**Surface energy and mean nearest-neighbour distance for a set of films with (111) faces**

We calculate the surface energy and mean nearest-neighbour distance of 12 films with (111) faces. We use EAM and run the calculations in LAMMPS 22 Jul 2025. The table below shows the results.

```
crystal     crystal structure    film  surface energy (J/m²)  mean nearest-neighbour distance (Å)
TaCo3(111)         Cu3Au type   4.2 Å                    2.0                                 2.51
Fe(111)                   bcc   5.7 Å                    2.0                                 2.44
NiAg3(111)         Cu3Au type   9.2 Å                    1.0                                 2.73
FePd3(111)         Cu3Au type   6.7 Å                    1.6                                 2.67
Al3Ni(111)         Cu3Au type   6.7 Å                    1.3                                 2.62
Au3Pd(111)         Cu3Au type   4.7 Å                    1.0                                 2.72
Al(111)                   fcc  18.7 Å                    0.9                                 2.86
Ni(111)                   fcc   8.0 Å                    1.4                                 2.48
AuPd3(111)         Cu3Au type   4.5 Å                    1.4                                 2.69
Ag3Pt(111)         Cu3Au type   9.3 Å                    1.2                                 2.75
Fe3Ni(111)         Cu3Au type   8.0 Å                    1.6                                 2.45
Cu(111)                   fcc  10.5 Å                    1.5                                 2.54
```

At the top of the mean nearest-neighbour distance scale stands Al(111), with 2.86 Å. At the bottom stands Fe(111), with 2.44 Å. As a rule, a larger mean nearest-neighbour distance comes with a lower surface energy. The rule is a tendency, not a law. An exception is FePd3(111) against Ni(111). Its mean nearest-neighbour distance is larger (2.67 Å against 2.48 Å), yet its surface energy is higher (1.6 J/m² against 1.4 J/m²). TaCo3(111) and Fe3Ni(111) also break the trend. TaCo3(111) has the larger mean nearest-neighbour distance, 2.51 Å against 2.45 Å. Yet its surface energy is higher than that of Fe3Ni(111), 2.0 J/m² against 1.6 J/m².